I calculated the minimum direct gaps of 9 crystals that contain aluminium with LDA. The program used was FLEUR MaX-R8.1. The results are collected in the table. A relaxation with PBEsol was done first. The calculations here use the resulting structures. Unlike the other values, the mean atomic mass is not a result of the calculations. It is taken from the formula.

```
crystal            mean atomic mass (u)  minimum direct gap (eV)
Al3Sb2As (P3m1)                   66.56                    0.232
Al2GaAs3 (I-4m2)                  58.08                    1.103
AlAs (Pa-3)                       50.95                    0.288
AlInP2 (Pmc2_1)                   50.94                    1.515
Ba2NbAlO6 (Fm-3m)                 49.05                    3.059
La2YAlO6 (P4/mmm)                 48.97                    1.704
GaAl3N4 (C2/m)                    25.84                    2.775
ScAlBN3 (P3m1)                    20.79                    1.235
Al2CO (P-6m2)                     20.49                    1.740
```

Of all crystals in the table, Ba2NbAlO6 has the largest minimum direct gap, at 3.059 eV. Al3Sb2As has the smallest minimum direct gap, at 0.232 eV. When the mean atomic mass is higher, the minimum direct gap is usually smaller. The trend does not hold for Ba2NbAlO6 and ScAlBN3. Ba2NbAlO6 has a mean atomic mass of 49.05 u, while ScAlBN3 has 20.79 u. However, Ba2NbAlO6 has a minimum direct gap of 3.059 eV, which is larger than the 1.235 eV of ScAlBN3.

The calculations say nothing about whether a crystal can be made. Some of the crystals in this list are only on paper.